How crystals that contain gallium differ in band gaps

For 13 crystals that contain gallium, the band gaps shown below come from calculations with rSCAN, run in GPAW. The atoms sit where a prior relaxation with PBEsol placed them. No calculation was needed for the mean atomic mass, which the formula determines.

```
crystal,mean atomic mass (u),band gap (eV)
GaInSbP (P3m1),84.32,0.000
GaAu4Pb (R3),177.47,0.000
Zr6AlGaCo (P-6),78.11,0.000
TaGaNi2 (Heusler),92.01,0.000
SrGa2 (P6/mmm),75.69,0.000
GaIn3SbP3 (Pmm2),78.61,0.188
AlGa3In2As6 (P31m),76.28,0.505
Ga2HgTe4 (I-4),121.49,1.084
Ga2HgS4 (I-4),66.90,2.183
YGa2InO6 (P-3m1),43.92,2.478
Al2Ga3InN6 (P31m),38.50,2.663
ScGa2BiO6 (R3),48.94,3.422
AlGaO3 (R-3),28.94,4.676
```

For band gap, the 3 crystals that contain oxygen average 3.525 eV, against 0.662 eV for the others. As a rule, the band gap falls as the mean atomic mass rises in this table. Not every pair fits. With a mean atomic mass of 121.49 u, Ga2HgTe4 is ahead of SrGa2 at 75.69 u, but its band gap of 1.084 eV is larger than the 0.000 eV of SrGa2.